For 9 crystals of four elements, the table gives the minimum direct gaps as calculated with PBE+rVV10L. The calculations were run in VASP. Before these calculations, the structures had been relaxed with LDA. The mean atomic mass needs no calculation of this kind, since it follows from the formula of each crystal.

```json
[
  {"crystal": "NaNbSeS (P-6m2)", "mean atomic mass (u)": 56.73, "minimum direct gap (eV)": 0.94},
  {"crystal": "AlInAsP (R3m)", "mean atomic mass (u)": 61.92, "minimum direct gap (eV)": 0.96},
  {"crystal": "RbVCrO6 (Imma)", "mean atomic mass (u)": 31.60, "minimum direct gap (eV)": 1.00},
  {"crystal": "Zn2GeSnO6 (R3)", "mean atomic mass (u)": 41.81, "minimum direct gap (eV)": 2.19},
  {"crystal": "HfTi2Pb3O9 (Cm)", "mean atomic mass (u)": 69.32, "minimum direct gap (eV)": 2.46},
  {"crystal": "ZrTi2Pb3O9 (Cm)", "mean atomic mass (u)": 63.50, "minimum direct gap (eV)": 2.46},
  {"crystal": "LuScAl2O6 (I-42m)", "mean atomic mass (u)": 36.99, "minimum direct gap (eV)": 3.05},
  {"crystal": "LuYAl2O6 (I-42m)", "mean atomic mass (u)": 41.38, "minimum direct gap (eV)": 3.80},
  {"crystal": "LaLuAl2O6 (I-42m)", "mean atomic mass (u)": 46.38, "minimum direct gap (eV)": 3.86}
]
```

The minimum direct gap does not follow the mean atomic mass in any obvious pattern here. The 3 crystals that contain lutetium have a mean minimum direct gap of 3.57 eV, the others one of 1.67 eV.